For 14 crystals of space group P2 that contain silicon, the density, lattice parameter a and formation energy given here were obtained from PET-MAD-S 1.6 calculations carried out with UPET 0.3.1. The column of mean atomic masses is taken from the formulas and does not come from the calculations.

```
crystal,density (g/cm³),a (Å),formation energy (eV/atom),mean atomic mass (u)
Si4GeSn3,4.39,5.8695,0.14,68
TiVMoSi6,5.12,4.5996,-0.47,40
ZrTiMoSi6,5.15,4.7187,-0.45,45
TiNbMoSi6,5.41,4.6689,-0.49,45
NbVMoSi6,5.63,4.6266,-0.46,45
TiTaMoSi6,6.63,4.6544,-0.47,55
ZrHfTiWSi8,6.75,6.0508,-0.41,61
TaVMoSi6,6.88,4.6205,-0.43,55
TaSi2Ge2PbC2,7.04,4.9410,0.46,77
TaNbMoSi6,7.11,4.6821,-0.46,60
TaNbSi4,7.44,4.7643,-0.50,64
ZrTiTa4Si12,7.62,4.7707,-0.48,67
ZrTaSi2Ge2,8.10,5.0399,-0.41,79
Ta2SiGe2PbC2,8.37,5.0589,0.40,96
```

Among the entries, ZrHfTiWSi8 has the largest lattice parameter a at 6.0508 Å, while TiVMoSi6 has the smallest, at 4.5996 Å. The lattice parameter a and the mean atomic mass tend to rise together: where the lattice parameter a is larger, the mean atomic mass is mostly higher too. This is not without exceptions. ZrHfTiWSi8, whose lattice parameter a of 6.0508 Å is larger than that of TaSi2Ge2PbC2 (4.9410 Å), has a mean atomic mass of 61 u, which is lower than the 77 u of TaSi2Ge2PbC2. Another case of this kind is found in ZrTiMoSi6 and TiTaMoSi6. At 4.7187 Å, the lattice parameter a of ZrTiMoSi6 is larger than the 4.6544 Å of TiTaMoSi6, but the mean atomic mass of ZrTiMoSi6, 45 u, is lower than the 55 u of TiTaMoSi6. Among the 7 crystals that contain molybdenum, the lattice parameter a averages 4.6530 Å, whereas the others give a mean of 5.2136 Å. The series TiVMoSi6 4.5996 Å, TiNbMoSi6 4.6689 Å, TiTaMoSi6 4.6544 Å shows no steady trend in the lattice parameter a down the group.